# Computed minimum direct gaps for crystals of three elements

For 18 crystals of three elements, the following table gives the minimum direct gaps as calculated with LDA in SIESTA 5.4.2. The structures used here come from an earlier relaxation with r2SCAN+D3(BJ). We did not calculate the mean atomic mass. It is simply worked out from the chemical formula.

```
crystal          mean atomic mass (u)  minimum direct gap (eV)
B2AsN (C2)                         28                     1.43
Mo4Se7S (Pm)                       81                     1.21
In2SbI (P6_3mc)                   120                     0.92
In5BiS9 (Cm)                       71                     1.53
FeC5O5 (C2/c)                      18                     3.65
In2TeSe (Cm)                      109                     0.16
In5BiSe9 (Cm)                     100                     1.04
BiSbTe3 (P3m1)                    143                     0.24
Si2H2O3 (R-3)                      15                     6.32
BiTeCl (P6_3mc)                   124                     1.15
W4Te3Se5 (Cm)                     126                     1.07
WSeS (Cm)                          98                     1.67
Hg3SO6 (P3_121)                    73                     0.89
ZnH6C2 (P2_1/c)                    11                     4.46
AlB2N3 (R32)                       15                     1.24
GaB7N8 (Imm2)                      16                     1.84
Ga2SeS (R3m)                       63                     1.07
ZrPtS4 (P2/m)                      69                     0.77
```

Of all the crystals in the table, Si2H2O3 has the largest minimum direct gap at 6.32 eV, while In2TeSe has the smallest minimum direct gap at 0.16 eV. A higher mean atomic mass mostly goes with a smaller minimum direct gap in this table, although the trend is not strict. Not every crystal fits, though. BiTeCl has a higher mean atomic mass than ZrPtS4 (124 u against 69 u), yet a larger minimum direct gap (1.15 eV against 0.77 eV). WSeS and Ga2SeS also go against the trend: WSeS has the higher mean atomic mass (98 u against 63 u), yet its minimum direct gap of 1.67 eV is larger than the 1.07 eV of Ga2SeS. If we split the table, the 3 crystals that contain oxygen come to a mean minimum direct gap of 3.62 eV, against 1.32 eV for all others.